For 10 crystals that contain lithium, formation energy, volume per atom and density as calculated with PET-MAD-S 1.6 using UPET 0.3.1. Mean atomic mass comes from the formula alone.

```
crystal,structure,formation energy (eV/atom),volume per atom (Å³),mean atomic mass (u),density (g/cm³)
Ba6LiSc,P-6m2,0.21,50.388,109.5,3.6
LiBi,NiAs type,-0.21,23.095,108.0,7.8
LiAg2Bi,Heusler,-0.13,20.285,107.9,8.8
LiTa2AgS6,Cmmm,-0.81,20.267,66.9,5.5
Li5Zn,P-62m,-0.06,17.522,16.7,1.6
LiCdPtSn,F-43m,-0.52,17.295,108.3,10.4
BaLiGaF6,P-31c,-3.46,14.535,36.4,4.2
CaLiAlF6,P-31c,-3.88,11.591,20.9,3.0
Li3N,P6/mmm,-0.46,10.896,8.7,1.3
Li2CuAgF4,P-6m2,-2.14,10.213,32.7,5.3
```

Crystals with a higher mean atomic mass mostly have a higher density. For Ba6LiSc the mean atomic mass is higher than for LiAg2Bi (109.5 u, 107.9 u), but the density is lower (3.6 g/cm³, 8.8 g/cm³). Density is mean atomic mass over volume per atom. Each atom of Ba6LiSc occupies 50.388 Å³, while in LiAg2Bi it is only 20.285 Å³, so Ba6LiSc is less dense although its atoms are heavier. Of all entries, LiCdPtSn has the highest density and Li3N the lowest density, with 10.4 g/cm³ and 1.3 g/cm³. The mean atomic mass of Ba6LiSc (109.5 u) is close to that of LiAg2Bi (107.9 u), while their density differs clearly, 3.6 g/cm³ against 8.8 g/cm³.